# Crystals of space group P6/mmm that contain carbon: volume per atom, density of states near the Fermi level and density

We begin with a table of 6 crystals of space group P6/mmm that contain carbon and their volume per atom, density of states near the Fermi level and density. The values come from calculations with PBE, carried out in VASP 6.6.1. The mean atomic mass in the table is not a result of the calculations. It follows directly from the formula.

```
crystal	volume per atom (Å³)	DOS within 0.2 eV of the Fermi level (states/eV per atom)	density (g/cm³)	mean atomic mass (u)
MgC6	17.652	0.09	1.30	13.77
NaPt3C	14.961	0.22	13.77	124.05
InC6	16.057	0.23	2.76	26.70
AlC6	14.491	0.25	1.62	14.15
GaC6	14.487	0.27	2.32	20.26
HfCo3C2	9.781	0.66	10.73	63.22
```

The volume per atom of MgC6, 17.652 Å³, is the largest in the table, while that of HfCo3C2, 9.781 Å³, is the smallest. The density of states near the Fermi level and the volume per atom tend to move in opposite directions: where the density of states near the Fermi level is higher, the volume per atom is mostly smaller.

The tendency is not without exceptions. Compare InC6 with NaPt3C: the density of states near the Fermi level of InC6, 0.23 states/eV per atom, is higher than the 0.22 states/eV per atom of NaPt3C, and yet the volume per atom of InC6, 16.057 Å³, is larger than that of NaPt3C, 14.961 Å³. If we replace one element by the one below it in the periodic table, as in AlC6 14.491 Å³, GaC6 14.487 Å³, InC6 16.057 Å³, the volume per atom does not change in one direction only.